## Formation energy and mean nearest-neighbour distance of crystals that contain phosphorus

This table covers 7 crystals that contain phosphorus. It shows formation energy and mean nearest-neighbour distance. Each value is a PET-OMat-S result from UPET 0.3.1.

```
crystal       structure  formation energy (eV/atom)  mean nearest-neighbour distance (Å)
VP            NiAs type                     −0.8360                                 2.39
Ca3Ag2AuSb2P         Pm                     −0.7221                                 2.85
NiWP2             P-3m1                     −0.3941                                 2.35
MnP4                P-1                     −0.4063                                 2.22
Hf4NiP           P4/mcc                     −0.6254                                 2.69
In3P2N               Pm                     −0.0495                                 2.35
BP              WC type                      0.8968                                 2.19
```

Crystals with a larger mean nearest-neighbour distance mostly have a lower formation energy. The trend is not strict. One exception is In3P2N compared with MnP4. The mean nearest-neighbour distance of In3P2N is larger (2.35 Å against 2.22 Å). Its formation energy, −0.0495 eV/atom, is still higher than the −0.4063 eV/atom of MnP4. At the top of the range is BP, with the highest formation energy: 0.8968 eV/atom. At the bottom is VP, with −0.8360 eV/atom.